Listed below are 14 crystals of space group P4/mmm together with their mean nearest-neighbour distance and maximum atomic spin moment. All values were calculated with PBEsol using VASP.

```
crystal    mean nearest-neighbour distance (Å)  max. spin moment of an atom (μB)
MnAlRu6                                 2.6065                              1.52
MnAl3N                                  2.1373                              2.67
Co3Ni                                   2.4387                              1.63
Fe4Ni3Pt                                2.4929                              2.62
Al4Ni15Ge                               2.4870                              0.24
ScFe2BiO6                               2.0162                              2.29
La2TiCoO6                               2.0499                              0.47
Mn6AlGa                                 2.4457                              1.01
Fe3Ni4Pt                                2.5025                              2.79
LaVN2                                   2.3355                              1.78
CaTi3O6                                 2.0574                              1.47
Gd2TiAlO6                               2.0287                              6.56
Mn4FeCo3                                2.4214                              2.71
Ti2FeCo                                 2.5325                              0.65
```

No clear relation between mean nearest-neighbour distance and maximum atomic spin moment is seen in this table. The largest maximum atomic spin moment in the table is found for Gd2TiAlO6 (6.56 μB), the smallest for Al4Ni15Ge (0.24 μB).